Results for crystals of space group Cmm2: density, minimum direct gap and volume per atom

My calculations with AM05 in VASP gave the density, minimum direct gap and volume per atom of the 6 crystals of space group Cmm2 shown in the table.

| crystal | density (g/cm³) | minimum direct gap (eV) | volume per atom (Å³) |
|---|---|---|---|
| Zn3CdTe2S2 | 5.2 | 0.756 | 24.985 |
| Si5Ge3 | 3.5 | 0.344 | 21.134 |
| Nb2MoO8 | 4.4 | 1.736 | 13.912 |
| Ta2MoO8 | 6.4 | 1.609 | 13.812 |
| V2MoO8 | 3.7 | 1.323 | 13.146 |
| ZrHfTi2O8 | 6.0 | 2.430 | 11.453 |

The minimum direct gap ranges from 0.344 eV for Si5Ge3 to 2.430 eV for ZrHfTi2O8. There is a rough trend in the table. The crystals with a larger minimum direct gap usually have a smaller volume per atom.

An example that breaks the pattern is Nb2MoO8 compared with V2MoO8. Its minimum direct gap (1.736 eV) is larger than that of V2MoO8 (1.323 eV), and still its volume per atom (13.912 Å³) is larger than the 13.146 Å³ of V2MoO8. For V2MoO8 1.323 eV, Nb2MoO8 1.736 eV, Ta2MoO8 1.609 eV, where only one element changes down a group, I found that the minimum direct gap neither increases nor decreases throughout.